In this experiment the static permittivity and linear thermal expansion coefficient at 300 K of 20 crystals of three elements were computed with PBEsol, and VASP was used for all runs. The table collects the results.

```
crystal,static relative permittivity,linear thermal expansion at 300 K (×10⁻⁶/K)
ZrSiO4 (I4_1/a),15.70,4.3
Be2TeSe (I-42d),8.33,7.0
AlGa2N3 (I-4m2),9.69,3.6
Cs4HF3 (Pm-3m),9.91,38.4
K7NaSe4 (P-43m),7.39,28.7
SiGeO4 (I-4),4.54,5.9
SrCa3Te4 (Pm-3m),12.82,15.7
BaSr3Cl8 (Pm-3m),7.87,22.8
Sc2InN3 (P-3m1),44.94,8.8
CaPb3F8 (Pm-3m),19.54,23.0
SrMg2As2 (P-3m1),15.00,13.2
Sr2TeSe (P4/mmm),13.18,16.0
ZrCoP (half-Heusler),26.32,7.1
SrWO4 (I4_1/a),9.41,11.8
CaHgO2 (R-3m),7.80,8.9
Al2InP3 (Imm2),11.56,3.4
Al2GaN3 (P-3m1),25.32,8.1
InHO2 (Pmn2_1),13.01,6.9
B4PN3 (Cm),8.95,2.8
Cs3BrCl2 (P-3m1),5.90,51.0
```

In these data the linear thermal expansion coefficient at 300 K does not follow the static permittivity in any evident way. For the 3 crystals that contain indium, the static permittivity averages 23.17. The others average 12.22.